Calculations with PBEsol0, carried out in VASP, provide the minimum direct gaps of the 7 crystals of four elements listed below. Structural relaxation was carried out in advance with PBE, not with the method used for the values reported here. The mean atomic mass listed in the table is obtained from the formula and not from the calculations.

```
crystal	mean atomic mass (u)	minimum direct gap (eV)
Li8GePbO8 (Amm2)	25.74	4.148
HfTi2GeO8 (P2/m)	39.57	3.978
BaSrTi2O6 (I4mm)	41.67	3.970
CaZnPt2F12 (P-1)	45.22	5.161
SrTi2PbO6 (P4mm)	48.65	4.601
ZnHgPt2F12 (P-1)	55.26	4.500
Ba2SrSn3O9 (P-3m1)	57.49	3.038
```

The largest minimum direct gap in the table belongs to CaZnPt2F12 (5.161 eV). The smallest belongs to Ba2SrSn3O9 (3.038 eV). No clear relation between minimum direct gap and mean atomic mass is apparent in this table.